# Table: density of states near the Fermi level, mean nearest-neighbour distance, band gap and energy above the bulk of single layers that contain selenium

For 8 single layers that contain selenium, the table lists density of states near the Fermi level, mean nearest-neighbour distance, band gap and energy above the bulk. These are calculated values, obtained with rVV10 in the unnamed code.

\begin{tabular}{lrrrr}
\hline
crystal & DOS within 0.2 eV of the Fermi level (states/eV per atom) & mean nearest-neighbour distance (Å) & band gap (eV) & energy above the bulk (J/m²) \\
\hline
Zr2Te3Se & 0.20 & 2.85 & 0.00 & 0.417 \\
ZrTaSn2Se8 & 0.24 & 2.69 & 0.00 & 0.378 \\
TiSnSe4 & 0.24 & 2.63 & 0.00 & 0.384 \\
TaMoSe4 & 0.63 & 2.59 & 0.00 & 0.490 \\
Ti2TaSe6 & 0.49 & 2.59 & 0.00 & 0.446 \\
TiSe2 & 0.34 & 2.58 & 0.00 & 0.389 \\
TaMo4Se10 & 0.47 & 2.57 & 0.00 & 0.502 \\
Mn2SbPSe6 & 0.34 & 2.46 & 0.00 & 0.405 \\
\hline
\end{tabular}

In most cases a higher energy above the bulk goes with a higher density of states near the Fermi level, although there are exceptions. The trend breaks down for Zr2Te3Se and TiSe2. Although Zr2Te3Se has the higher energy above the bulk of the two (0.417 J/m² and 0.389 J/m²), its density of states near the Fermi level is lower than that of TiSe2 (0.20 states/eV per atom and 0.34 states/eV per atom). The 4 crystals that contain tantalum have a mean energy above the bulk of 0.454 J/m², compared with 0.399 J/m² for the rest. The energy above the bulk ranges from 0.378 J/m² for ZrTaSn2Se8 up to 0.502 J/m² for TaMo4Se10.